# Computed values of effective electron mass and band gap for crystals that contain scandium

This entry records calculated effective electron mass and band gap for 10 crystals that contain scandium. All values were obtained with r2SCAN as implemented in VASP 6.6.1. All calculations start from geometries relaxed with PBE.

\begin{tabular}{lrrr}
\hline
crystal & structure & electron mass (mₑ) & band gap (eV) \\
\hline
KScZr2O6 & Amm2 & 1.726 & 3.9 \\
Lu2ScAlO6 & R3 & 0.833 & 5.3 \\
Sc2Al3BN6 & P3m1 & 0.693 & 2.6 \\
Sc2PbS4 & Pnma & 0.691 & 2.0 \\
BaSc2SnO6 & R3 & 0.561 & 3.4 \\
SrSc2SnO6 & R3 & 0.551 & 3.6 \\
Sc5In3N8 & Pmm2 & 0.380 & 1.3 \\
Y3Sc2Al2N7 & R3m & 0.321 & 0.6 \\
YSc2In2N5 & Imm2 & 0.318 & 1.4 \\
ScAlIn2N4 & Pmmm & 0.158 & 1.3 \\
\hline
\end{tabular}

Crystals with a larger effective electron mass tend to have a larger band gap as well. Comparing Sc2Al3BN6 with SrSc2SnO6 gives a counterexample. The effective electron mass is larger for Sc2Al3BN6 (0.693 mₑ against 0.551 mₑ), while the band gap is smaller (2.6 eV against 3.6 eV).

The band gap ranges from 0.6 eV for Y3Sc2Al2N7 to 5.3 eV for Lu2ScAlO6. Taking the 4 crystals that contain oxygen as a group gives a mean band gap of 4.0 eV, compared with 1.5 eV for the rest of the table.

Whether each of these crystals can be made is not settled by such calculations, and several exist only on paper.